## Calculated mean nearest-neighbour distance, elastic constant C11 and density of states near the Fermi level for crystals of two elements

Collected here are 13 crystals of two elements together with their mean nearest-neighbour distance, elastic constant C11 and density of states near the Fermi level, as calculated in GPAW with LDA. Only the mean atomic mass is not a calculated result. It is obtained from the formula.

```
crystal	structure	mean nearest-neighbour distance (Å)	mean atomic mass (u)	C11 (GPa)	DOS within 0.2 eV of the Fermi level (states/eV per atom)
WB2	P6/mmm	1.95	68.49	659.4	0.4
ZrC	rock salt	2.32	51.62	528.9	0.2
NbRh	P4/mmm	2.75	97.91	416.3	0.8
NbGe	rock salt	2.58	82.77	394.8	0.7
TiGe	rock salt	2.54	60.25	299.9	0.3
FeRh	CsCl type	2.54	79.38	271.4	1.3
Ti3Hg	Cu3Au type	2.85	86.05	191.3	1.2
CeTe	rock salt	3.09	133.86	187.0	3.8
Ag3Au	Cu3Au type	2.84	130.15	180.1	0.3
InPd	CsCl type	2.78	110.62	171.1	0.3
ScBi	rock salt	2.94	126.97	165.1	0.2
LaZn	CsCl type	3.16	102.14	77.2	1.0
Li3Ga	Fm-3m	2.68	22.64	42.1	0.4
```

On the whole, the mean nearest-neighbour distance is smaller where the elastic constant C11 is higher, although the rule is not strict. Not every pair fits, however. Compared with Li3Ga, CeTe has the higher elastic constant C11, 187.0 GPa against 42.1 GPa, and still its mean nearest-neighbour distance of 3.09 Å is larger than the 2.68 Å of Li3Ga. NbRh and FeRh also go against the tendency. With 416.3 GPa for NbRh and 271.4 GPa for FeRh, NbRh has the higher elastic constant C11, and yet its mean nearest-neighbour distance of 2.75 Å is larger than that of FeRh at 2.54 Å. Among these crystals, Li3Ga has the lowest elastic constant C11, 42.1 GPa, and WB2 the highest, 659.4 GPa.